For 18 crystals of space group R3m, the table gives the densities of states near the Fermi level as calculated in VASP at the PBE level. Structure relaxation was done separately, with PBEsol, before these runs. The column for mean atomic mass comes from the formula, not from the calculations.

```
crystal     DOS within 0.2 eV of the Fermi level (states/eV per atom)  mean atomic mass (u)
HgRuAs2                                                         0.818                   113
CdCoTe2                                                         0.704                   107
Ti3CN                                                           0.656                    34
CoAgBr2                                                         0.646                    82
CoNiMoSi3                                                       0.640                    50
NiSe                                                            0.518                    69
Al2Ni2Cu3                                                       0.480                    52
ZnSnTe3                                                         0.428                   113
Hf2Nb2CrC5                                                      0.407                    65
NaTiIN                                                          0.392                    53
CaB3C3                                                          0.350                    16
TaGe2B                                                          0.297                    84
ZrSnTe3                                                         0.239                   119
GaInSbN                                                         0.205                    80
SiGeSn2                                                         0.187                    85
Si4C                                                            0.157                    25
Si7Pb                                                           0.144                    50
AlGa3Bi4                                                        0.073                   134
```

The density of states near the Fermi level ranges from 0.073 states/eV per atom for AlGa3Bi4 to 0.818 states/eV per atom for HgRuAs2. The density of states near the Fermi level does not follow the mean atomic mass in any clear way here. For the 3 entries that contain cobalt, the mean density of states near the Fermi level comes to 0.663 states/eV per atom. The other entries average 0.357 states/eV per atom.